Calculations with PBEsol in GPAW 26.7.0 were carried out for 12 crystals that contain iron. The table lists the resulting formation energy and net spin moment per atom. The mean atomic mass column was taken from the formula, not from the calculations.

```json
[
  {"crystal": "Fe5CoCuPt", "structure": "P4/mmm", "mean atomic mass (u)": 74.6, "formation energy (eV/atom)": 0.0284, "net moment per atom (μB)": 1.9},
  {"crystal": "FeCo4", "structure": "C2/m", "mean atomic mass (u)": 58.3, "formation energy (eV/atom)": 0.0298, "net moment per atom (μB)": 1.8},
  {"crystal": "FeCo2Pd", "structure": "C2/m", "mean atomic mass (u)": 70.0, "formation energy (eV/atom)": 0.1572, "net moment per atom (μB)": 1.6},
  {"crystal": "FeCoNi2", "structure": "Pmma", "mean atomic mass (u)": 58.0, "formation energy (eV/atom)": -0.0566, "net moment per atom (μB)": 1.3},
  {"crystal": "TaFe2", "structure": "cubic Laves", "mean atomic mass (u)": 97.5, "formation energy (eV/atom)": -0.2532, "net moment per atom (μB)": 0.8},
  {"crystal": "CeFeRu", "structure": "Imma", "mean atomic mass (u)": 99.0, "formation energy (eV/atom)": -0.1998, "net moment per atom (μB)": 0.5},
  {"crystal": "Sr3ZnFe2O6", "structure": "P4/mmm", "mean atomic mass (u)": 44.7, "formation energy (eV/atom)": -1.9700, "net moment per atom (μB)": 0.5},
  {"crystal": "VFeC", "structure": "P3m1", "mean atomic mass (u)": 39.6, "formation energy (eV/atom)": -0.1482, "net moment per atom (μB)": 0.3},
  {"crystal": "BaNbFe2O6", "structure": "R3", "mean atomic mass (u)": 43.8, "formation energy (eV/atom)": -2.0348, "net moment per atom (μB)": 0.0},
  {"crystal": "FeHSe2", "structure": "P2_1/m", "mean atomic mass (u)": 53.7, "formation energy (eV/atom)": -0.0971, "net moment per atom (μB)": 0.0},
  {"crystal": "BaFe2O4", "structure": "P6_322", "mean atomic mass (u)": 44.7, "formation energy (eV/atom)": -1.8023, "net moment per atom (μB)": 0.0},
  {"crystal": "FeRh2Se4", "structure": "P-1", "mean atomic mass (u)": 82.5, "formation energy (eV/atom)": -0.3491, "net moment per atom (μB)": 0.0}
]
```

As a rule, where the net spin moment per atom was larger, the formation energy was higher too. Sr3ZnFe2O6 and FeHSe2 went against this trend. Sr3ZnFe2O6 had the larger net spin moment per atom of the two (0.5 μB against 0.0 μB), yet its formation energy was lower: −1.9700 eV/atom against −0.0971 eV/atom. Another departure from the tendency was recorded for Fe5CoCuPt against FeCo2Pd. Although Fe5CoCuPt had the larger net spin moment per atom of the two (1.9 μB versus 1.6 μB), its formation energy was lower than that of FeCo2Pd (0.0284 eV/atom versus 0.1572 eV/atom). A mean formation energy of −1.9357 eV/atom was found for the 3 crystals that contain oxygen, compared with −0.0987 eV/atom for the remainder. FeCo2Pd came out with the highest formation energy, 0.1572 eV/atom. At the other end, BaNbFe2O6 gave −2.0348 eV/atom.